**Table of density of states near the Fermi level, mean nearest-neighbour distance, work function and surface energy for films with (0001) faces**

This table gathers calculated density of states near the Fermi level, mean nearest-neighbour distance, work function and surface energy for 15 films with (0001) faces. The calculations were done in GPAW with PBE.

| crystal | crystal structure | film | DOS within 0.2 eV of the Fermi level (states/eV per atom) | mean nearest-neighbour distance (Å) | work function (eV) | surface energy (J/m²) |
|---|---|---|---|---|---|---|
| AlCo2Si2(0001) | P-3m1 | 13.9 Å | 0.3 | 2.32 | 5.0 | 1.59 |
| Ga3Ni2(0001) | P-3m1 | 14.8 Å | 0.3 | 2.46 | 4.5 | 1.36 |
| Co(0001) | P6_3/mmc | 18.2 Å | 0.9 | 2.46 | 5.0 | 2.10 |
| Pt2Si3(0001) | P6_3/mmc | 18.2 Å | 0.3 | 2.46 | 4.3 | 1.11 |
| FeCo2(0001) | CdI2 type | 6.2 Å | 1.1 | 2.49 | 4.9 | 2.17 |
| Ta2NbCo9(0001) | P-3m1 | 18.9 Å | 1.3 | 2.54 | 4.9 | 2.72 |
| Cu(0001) | hcp | 6.4 Å | 0.4 | 2.56 | 4.8 | 1.24 |
| Ru(0001) | hcp | 10.7 Å | 1.2 | 2.61 | 4.9 | 2.65 |
| Li3Ga2(0001) | R-3m | 13.8 Å | 0.4 | 2.65 | 4.2 | 1.65 |
| Zn(0001) | hcp | 12.3 Å | 0.2 | 2.66 | 4.0 | 0.33 |
| CuAu2(0001) | P-3m1 | 13.4 Å | 0.3 | 2.69 | 4.8 | 0.59 |
| ZnPd3(0001) | P6_3/mmc | 9.0 Å | 1.0 | 2.72 | 4.9 | 1.21 |
| LiAg2(0001) | P-3m1 | 13.7 Å | 0.3 | 2.76 | 4.0 | 0.58 |
| Ag(0001) | hcp | 12.1 Å | 0.3 | 2.92 | 4.4 | 0.76 |
| Lu(0001) | hcp | 21.9 Å | 2.1 | 3.39 | 3.4 | 1.17 |

The surface energy and the work function mostly rise together here. Li3Ga2(0001) and CuAu2(0001) go against this. Although Li3Ga2(0001) has the higher surface energy of the two, 1.65 J/m² against 0.59 J/m², its work function is smaller, 4.2 eV against 4.8 eV. Likewise, FeCo2(0001) has a higher surface energy than AlCo2Si2(0001) (2.17 J/m² and 1.59 J/m², respectively), while its work function is smaller (4.9 eV against 5.0 eV). Among the crystals that contain cobalt, 4 in all, the mean work function is 5.0 eV, while the remaining crystals average 4.4 eV.